In this round I calculated minimum optical phonon frequency and maximum zone-centre phonon frequency without LO shift for 11 crystals that contain silver using SevenNet 0.13.0 with SevenNet-0, and I list the values here.

\begin{tabular}{lrrr}
\hline
crystal & structure & min. optical phonon at Γ (cm⁻¹) & max. phonon at Γ, no LO shift (cm⁻¹) \\
\hline
AlCu2Ag & F-43m & 117.5 & 239.8 \\
AgRu & P4/mmm & 87.5 & 217.2 \\
CuAg2Sn & Heusler & 78.8 & 128.8 \\
InAgO2 & R-3m & 71.0 & 545.4 \\
InCu4Ag & F-43m & 64.5 & 284.0 \\
LuFeAg2O4 & C2/m & 61.7 & 601.6 \\
Al4Ni3Ag & P4/mmm & 41.2 & 374.8 \\
CrAgTeSe & R3m & 34.8 & 209.9 \\
CuAgCl2 & P3m1 & 28.6 & 252.8 \\
Na2AgSbO4 & P-6m2 & 18.1 & 715.3 \\
Ag3Br2Cl & P-3m1 & -28.8 & 147.3 \\
\hline
\end{tabular}

As far as these results go, there is no clear link between maximum zone-centre phonon frequency without LO shift and minimum optical phonon frequency. The mean maximum zone-centre phonon frequency without LO shift differs between the two groups, at 620.8 cm⁻¹ for the 3 crystals that contain oxygen and 231.8 cm⁻¹ for all others. In the table of phonon frequencies, I list imaginary frequencies as negative numbers. A negative entry therefore means that the structure is not stable in this form.